Computed elastic constant C12 and Poisson's ratio across crystals of space group R-3m

This table covers 8 crystals of space group R-3m. Their elastic constant C12 and Poisson's ratio come from MACE-MPA-0 calculations run in MACE 0.3.16.

```
crystal     C12 (GPa)  Poisson's ratio
Mg6ZnS7         44.93             0.25
LiAsO2          58.08             0.37
Li2NbFe3O8      74.58             0.30
Mg2ZnCdO4       96.85             0.30
Sc3In2N5       116.07             0.25
Fe4Pd          126.36             0.33
Ti2FePt3       135.82             0.30
Co2RhIr        183.35             0.27
```

The elastic constant C12 and the Poisson's ratio vary here without an evident connection. Averaged over the 3 crystals that contain oxygen, the elastic constant C12 is 76.50 GPa, against 121.31 GPa for the rest.